Crystals that contain yttrium: band gaps

Here we have 7 crystals that contain yttrium, and the table gives their band gaps as we calculate them with optB88-vdW in Quantum ESPRESSO. The geometry comes from another method: we relax each crystal structure with PBEsol before computing anything else. One column is not a calculated result: the mean atomic mass, which we read off the formula.

| crystal | structure | band gap (eV) | mean atomic mass (u) |
|---|---|---|---|
| Y3ScO6 | R3 | 4.651 | 41 |
| YCO | C2/m | 3.072 | 39 |
| Y2ScAl2N5 | R3m | 2.305 | 35 |
| YAlGa2N4 | P-42m | 1.554 | 39 |
| YGaInN3 | C2/m | 0.638 | 53 |
| YZn5 | P6/mmm | 0.000 | 69 |
| YGaInSb3 | C2/m | 0.000 | 106 |

Averaging the band gap over the 3 crystals that contain gallium gives 0.731 eV. Over the remaining crystals it gives 2.507 eV. The table shows a clear tendency. Crystals whose mean atomic mass is higher mostly have a band gap that is smaller. Y3ScO6 breaks this: its mean atomic mass is 41 u against 35 u for Y2ScAl2N5, so it has the higher mean atomic mass, yet its band gap of 4.651 eV is larger than the 2.305 eV of Y2ScAl2N5. Keep in mind that calculations like these cannot show whether every one of these crystals can be made. Some exist only on paper.